Calculated band gaps for 15 crystals that contain strontium. Method HSE03, program unnamed. Before the runs, all structures had been relaxed with PBEsol. The mean atomic mass needs no calculation and is given from the formula. Not all of these crystals are necessarily makeable. This type of calculation does not decide that, and some exist only on paper.

```
crystal	structure	mean atomic mass (u)	band gap (eV)
SrCaRu2O6	P4/mmm	43	0.00
Sr2CrGeO6	P-3m1	40	0.00
Sr2ZrSnO6	Fm-3m	48	5.65
BaSrTi2O6	Fm-3m	42	3.05
SrTiO3	cubic perovskite	37	3.10
Sr2MnGeO6	P-3m1	40	3.70
Sr2TiSnO6	P4/mmm	44	3.20
SrCeAlO4	I4mm	46	0.00
BaSrZrSnO6	F-43m	53	5.77
BaSrFeBiO6	F-43m	59	0.00
Sr5CaGeSnO2	Amm2	70	0.00
Ba2SrPbI2Cl2F4	Pm	81	4.71
BaSrIClF2	Pm	71	5.24
BaSrZrSnO6	Pmmm	53	4.99
BaSrZrPbO6	Pmmm	62	2.88
```

The mean atomic mass of Sr5CaGeSnO2 (70 u) is close to that of BaSrIClF2 (71 u), but their band gap values are 0.00 eV and 5.24 eV. The table gives no clear link between mean atomic mass and band gap. Averaged over the 4 crystals that contain zirconium, the band gap is 4.82 eV. Over the rest it is 2.09 eV.